Here we look at 10 crystals that contain selenium. Their minimum direct gaps were calculated in VASP 6.6.1 with G0W0@HSE06, and the table below shows the results. The structures entering these calculations come from an earlier relaxation with r2SCAN+D3(BJ). The column with the mean atomic mass is derived from the formula and does not come from the calculations.

```
crystal,structure,minimum direct gap (eV),mean atomic mass (u)
SeC2S2N2,Pnma,4.93,28
SeO2,Aea2,4.66,37
Se2C,rutile,4.54,57
Al2TeSe,P3m1,2.73,65
MoSeS,R3m,2.17,69
SnSe2,CdI2 type,2.08,92
MoSe2,P6_3/mmc,2.00,85
Ga2TeSe,P3m1,1.66,87
In2TeSe,P-3m1,1.20,109
In2TeSe,P3m1,1.14,109
```

There is a general tendency in the table for the minimum direct gap to decrease as the mean atomic mass increases. Contrary to this tendency, SnSe2 has a higher mean atomic mass than MoSe2 (92 u against 85 u), while its minimum direct gap is larger (2.08 eV against 2.00 eV). The minimum direct gap ranges from 1.14 eV for In2TeSe (P3m1) up to 4.93 eV for SeC2S2N2.